# Point defects in crystals that contain lithium and their calculated maximum atomic spin moment and gap between filled and empty levels

The table below lists 12 point defects in crystals that contain lithium with their maximum atomic spin moment and gap between filled and empty levels. All of these values come from PBEsol calculations run in GPAW. The crystal structures were relaxed beforehand with PBE, and these calculations start from those structures.

```
crystal     crystal structure                                              defect  max. spin moment of an atom (μB)  gap between filled and empty levels (eV)
Li16Nb2N8O                R-3                    N interstitial, cell of 28 atoms                              0.16                                      0.66
Li2S             antifluorite                          Cd-doped, cell of 48 atoms                              0.16                                      0.17
Li8S3O                  Pm-3m                          As-doped, cell of 48 atoms                              0.24                                      0.00
Li2TaNbO6                  R3                          As-doped, cell of 40 atoms                              0.23                                      0.54
LiIO3                    P6_3                         I vacancy, cell of 29 atoms                              0.27                                      1.05
Li2V3MnO8                 R3m  O vacancy (next to 1 Mn and 3 V), cell of 27 atoms                              4.12                                      0.10
Li4IN                    R-3m          Li vacancy (6-fold site), cell of 23 atoms                              0.15                                      0.00
Li5TaO5                  C2/m                                               10% F                              0.35                                      0.00
LiO                  P6_3/mmc                           F-doped, cell of 32 atoms                              0.17                                      0.00
LiTaO3                    R-3                                               25% W                              0.60                                      0.00
Li2ZrWO6                   R3                                             16.7% N                              0.25                                      0.00
Li2BrCl                P4/mmm                          Mg-doped, cell of 32 atoms                              0.18                                      0.00
```

If you look for a relation between the gap between filled and empty levels and the maximum atomic spin moment here, you won't find a clear one. Of all the crystals here, the O vacancy in Li2V3MnO8 has the largest maximum atomic spin moment, at 4.12 μB, and the Li vacancy in Li4IN has the smallest, at 0.15 μB.